Crystals that contain zirconium and their volume per atom and effective hole mass

The table lists 12 crystals that contain zirconium together with their volume per atom and effective hole mass, as calculated with r2SCAN in the unnamed code.

| crystal | structure | volume per atom (Å³) | hole mass (mₑ) |
|---|---|---|---|
| CaZrAl2O6 | R32 | 9.82 | 1.0 |
| ZrAl2PbO6 | R32 | 10.47 | 1.3 |
| BaZrAl2O6 | R32 | 10.85 | 1.1 |
| Zr3HfO8 | R-3m | 10.93 | 0.7 |
| Zr4Ti3SnO16 | Pmm2 | 11.89 | 2.7 |
| Zr2TiSnO8 | Pmma | 12.10 | 2.1 |
| Zr4TiSn3O16 | Pmm2 | 12.30 | 2.1 |
| SrSc2ZrO6 | P4/mmm | 12.59 | 1.0 |
| Sc2ZrPbO6 | R32 | 12.83 | 3.0 |
| ThZrTiO6 | Cm | 13.82 | 1.6 |
| La2ZrPbO6 | R32 | 17.49 | 2.2 |
| Ca2Zr2S3O3 | Fmm2 | 18.03 | 0.8 |

Across these crystals, the volume per atom does not follow the effective hole mass in any obvious direction.